Crystals that contain zinc: volume per atom, density and band gap

The table lists the volume per atom, density and band gap of 13 crystals that contain zinc, calculated with PBE+U in the unnamed code.

| crystal | structure | volume per atom (Å³) | density (g/cm³) | band gap (eV) |
|---|---|---|---|---|
| Zn2AlGa2InO8 | C2/m | 11.146 | 5.75 | 2.15 |
| Zn4Te3Se | P-43m | 28.198 | 5.32 | 1.02 |
| Li2ZnSeO | P4/mmm | 12.924 | 4.48 | 0.24 |
| ZnSe | zinc blende | 23.764 | 5.04 | 1.28 |
| Mg7ZnO8 | Cmmm | 9.694 | 3.89 | 3.83 |
| CaZnC2O6 | R-3 | 11.160 | 3.35 | 4.04 |
| Mg7ZnSe8 | Cmmm | 20.731 | 4.34 | 0.97 |
| ZnCO3 | R-3c | 9.814 | 4.24 | 3.76 |
| ZnTe | zinc blende | 29.740 | 5.39 | 1.15 |
| ZnAlGaO4 | Imma | 10.284 | 5.21 | 3.15 |
| InGaZnO4 | Imma | 12.023 | 6.19 | 1.54 |
| Zn2TeSe | P-4m2 | 26.692 | 5.25 | 0.95 |
| Zn4TeSe3 | P-43m | 25.217 | 5.15 | 1.06 |

Band gap and volume per atom mostly change in opposite directions, with larger band gaps going along with smaller volumes per atom. ZnTe and Li2ZnSeO go against this. ZnTe has the larger band gap (1.15 eV against 0.24 eV), yet its volume per atom, 29.740 Å³, is larger than that of Li2ZnSeO, 12.924 Å³.

The calculations say nothing about whether all of these crystals can be prepared. A number of them are purely hypothetical so far.